# Calculated mean nearest-neighbour distance and density of states near the Fermi level of crystals that contain chromium

This table gives the mean nearest-neighbour distance and density of states near the Fermi level of 19 crystals that contain chromium. The figures were calculated, using PBEsol within Quantum ESPRESSO. The mean atomic mass in the table is not a calculated result. It follows directly from the chemical formula. Whether all of these crystals can be made is not something these calculations reveal, and some exist only on paper.

```json
[
  {"crystal": "VCrO3", "structure": "R3c", "mean nearest-neighbour distance (Å)": 1.939, "mean atomic mass (u)": 30, "DOS within 0.2 eV of the Fermi level (states/eV per atom)": 0.447},
  {"crystal": "CrB", "structure": "I4_1/amd", "mean nearest-neighbour distance (Å)": 1.953, "mean atomic mass (u)": 31, "DOS within 0.2 eV of the Fermi level (states/eV per atom)": 0.519},
  {"crystal": "Cr2Mo2C3", "structure": "C2/m", "mean nearest-neighbour distance (Å)": 1.981, "mean atomic mass (u)": 47, "DOS within 0.2 eV of the Fermi level (states/eV per atom)": 0.650},
  {"crystal": "Cr4CN3", "structure": "Cmmm", "mean nearest-neighbour distance (Å)": 2.004, "mean atomic mass (u)": 33, "DOS within 0.2 eV of the Fermi level (states/eV per atom)": 0.725},
  {"crystal": "CrRu2WN4", "structure": "P3m1", "mean nearest-neighbour distance (Å)": 2.032, "mean atomic mass (u)": 62, "DOS within 0.2 eV of the Fermi level (states/eV per atom)": 0.688},
  {"crystal": "Cr3AlN", "structure": "Pm-3m", "mean nearest-neighbour distance (Å)": 2.048, "mean atomic mass (u)": 39, "DOS within 0.2 eV of the Fermi level (states/eV per atom)": 1.061},
  {"crystal": "NbCrN2", "structure": "P4/mmm", "mean nearest-neighbour distance (Å)": 2.110, "mean atomic mass (u)": 43, "DOS within 0.2 eV of the Fermi level (states/eV per atom)": 0.449},
  {"crystal": "Ta2CrCN2", "structure": "P-6m2", "mean nearest-neighbour distance (Å)": 2.140, "mean atomic mass (u)": 76, "DOS within 0.2 eV of the Fermi level (states/eV per atom)": 0.454},
  {"crystal": "Nb4CrN5", "structure": "P-6m2", "mean nearest-neighbour distance (Å)": 2.168, "mean atomic mass (u)": 49, "DOS within 0.2 eV of the Fermi level (states/eV per atom)": 0.288},
  {"crystal": "NbCrAlC", "structure": "P-6m2", "mean nearest-neighbour distance (Å)": 2.212, "mean atomic mass (u)": 46, "DOS within 0.2 eV of the Fermi level (states/eV per atom)": 0.654},
  {"crystal": "CrP", "structure": "Pnma", "mean nearest-neighbour distance (Å)": 2.283, "mean atomic mass (u)": 41, "DOS within 0.2 eV of the Fermi level (states/eV per atom)": 0.821},
  {"crystal": "CrSi", "structure": "P2_13", "mean nearest-neighbour distance (Å)": 2.285, "mean atomic mass (u)": 40, "DOS within 0.2 eV of the Fermi level (states/eV per atom)": 1.040},
  {"crystal": "CrGe", "structure": "P6_3/mmc", "mean nearest-neighbour distance (Å)": 2.375, "mean atomic mass (u)": 62, "DOS within 0.2 eV of the Fermi level (states/eV per atom)": 0.459},
  {"crystal": "Cr2GaAs", "structure": "P2_1", "mean nearest-neighbour distance (Å)": 2.382, "mean atomic mass (u)": 62, "DOS within 0.2 eV of the Fermi level (states/eV per atom)": 0.927},
  {"crystal": "Cr3Si", "structure": "Fm-3m", "mean nearest-neighbour distance (Å)": 2.444, "mean atomic mass (u)": 46, "DOS within 0.2 eV of the Fermi level (states/eV per atom)": 0.844},
  {"crystal": "Nb2CrFe", "structure": "P4/mmm", "mean nearest-neighbour distance (Å)": 2.633, "mean atomic mass (u)": 73, "DOS within 0.2 eV of the Fermi level (states/eV per atom)": 0.733},
  {"crystal": "ZrCr2", "structure": "cubic Laves", "mean nearest-neighbour distance (Å)": 2.635, "mean atomic mass (u)": 65, "DOS within 0.2 eV of the Fermi level (states/eV per atom)": 0.655},
  {"crystal": "CrSb2", "structure": "Pnnm", "mean nearest-neighbour distance (Å)": 2.658, "mean atomic mass (u)": 99, "DOS within 0.2 eV of the Fermi level (states/eV per atom)": 0.564},
  {"crystal": "CrPdSb2", "structure": "P-3m1", "mean nearest-neighbour distance (Å)": 2.727, "mean atomic mass (u)": 100, "DOS within 0.2 eV of the Fermi level (states/eV per atom)": 0.657}
]
```

As a general trend, a crystal with a larger mean nearest-neighbour distance tends to have a higher mean atomic mass too. Compare CrSi with CrRu2WN4. The mean nearest-neighbour distance is 2.285 Å for CrSi and 2.032 Å for CrRu2WN4, so CrSi has the larger mean nearest-neighbour distance, but its mean atomic mass is lower: 40 u against 62 u. Although Cr4CN3 and CrRu2WN4 are almost matched in mean nearest-neighbour distance (2.004 Å versus 2.032 Å), they are well apart in mean atomic mass (33 u versus 62 u). The largest mean nearest-neighbour distance in the table belongs to CrPdSb2, at 2.727 Å, and the smallest to VCrO3, at 1.939 Å.